We calculated the formation energy and volume per atom of 11 crystals of space group P4/mmm with PBE, using Quantum ESPRESSO, and collected the results in the table below.

\begin{tabular}{lrr}
\hline
crystal & formation energy (eV/atom) & volume per atom (Å³) \\
\hline
Ca2ZrTiO6 & -3.091 & 12.932 \\
Hf2Ag2O5 & -2.096 & 14.731 \\
ScAlBi2O6 & -1.976 & 12.192 \\
NbGaSn2O6 & -1.737 & 12.775 \\
TiTaN2 & -1.339 & 10.218 \\
Cs2SnPbI6 & -1.107 & 51.288 \\
LiAlPb2O6 & -0.643 & 14.513 \\
SnPbTeS & -0.345 & 30.419 \\
Ta2NbCo9 & -0.185 & 11.959 \\
Zr2TeN & -0.093 & 19.547 \\
MnFe2Co2Ni & -0.019 & 11.726 \\
\hline
\end{tabular}

Sorting by volume per atom leaves the formation energy scattered without a visible pattern. The largest volume per atom belongs to Cs2SnPbI6 (51.288 Å³), the smallest volume per atom to TiTaN2 (10.218 Å³).

As a rule, PBE overestimates volumes slightly and so underestimates densities slightly.